A comparison of volume per atom, formation energy and lattice parameter c in crystals of space group Immm that contain nickel

Using the unnamed code with r2SCAN+rVV10, the volume per atom, formation energy and lattice parameter c were calculated for 6 crystals of space group Immm that contain nickel, and the results are collected in the table below.

```
crystal    volume per atom (Å³)  formation energy (eV/atom)  c (Å)
Rb2NiTe2                  33.08                      -0.789  10.65
Mg2NiO3                    9.11                      -2.427   8.84
BaSrNi6O8                 13.51                      -1.470  10.44
CoNi2Si6                  12.64                      -0.433  11.32
Ni2Mo                     11.91                      -0.045   7.62
VNi2                      11.00                      -0.229   7.51
```

As a rough trend, the volume per atom is larger for crystals whose lattice parameter c is larger. Mg2NiO3 and Ni2Mo go against this tendency. Mg2NiO3 has the larger lattice parameter c of the two (8.84 Å against 7.62 Å), but its volume per atom (9.11 Å³) is smaller than that of Ni2Mo (11.91 Å³). CoNi2Si6 has the largest lattice parameter c in the table (11.32 Å), while the smallest lattice parameter c belongs to VNi2 (7.51 Å).